Calculated volume per atom, density, minimum direct gap and formation energy of crystals of three elements

The table below lists the volume per atom, density, minimum direct gap and formation energy of 11 crystals of three elements, all calculated with revPBE+D3(BJ) in CP2K 2026.2.

```
crystal,volume per atom (Å³),density (g/cm³),minimum direct gap (eV),formation energy (eV/atom)
K5NaSe3 (P-62m),34.5,2.4,1.286,-0.969
K5LiSe3 (P-62m),33.5,2.4,1.597,-1.037
K3BrCl2 (P-6m2),33.3,2.2,4.578,-2.102
RbKO (P4/nmm),24.8,3.1,1.536,-0.972
Ga4InAs5 (I-4m2),23.7,5.4,0.248,-0.245
Na3BrCl2 (P-6m2),23.6,2.6,4.130,-1.927
Ga4InP5 (I-4m2),20.9,4.4,1.508,-0.351
GaCuS2 (I-42d),18.2,4.5,0.942,-0.714
Cd2As2O7 (C2/m),14.2,5.2,1.926,-0.984
Zn2As2O7 (C2/m),12.2,4.9,2.228,-1.051
Mg5Cd2O7 (I4/mmm),10.8,5.0,2.478,-2.092
```

The volume per atom ranges from 10.8 Å³ for Mg5Cd2O7 to 34.5 Å³ for K5NaSe3. There is a general tendency in the table for the volume per atom to be smaller when the density is higher. The trend does not hold for Ga4InAs5 and GaCuS2. With 5.4 g/cm³, Ga4InAs5 has the higher density (against 4.5 g/cm³ for GaCuS2), but its volume per atom is larger: 23.7 Å³ against 18.2 Å³. We find Ga4InAs5 to be denser than GaCuS2 even though each of its atoms occupies more room. Its atoms are heavier on average (76.8 u against 49.3 u), and since density is the mean atomic mass over the volume per atom, this is enough to explain the result. The 4 crystals that contain potassium have a mean volume per atom of 31.5 Å³, compared with 17.7 Å³ for the rest.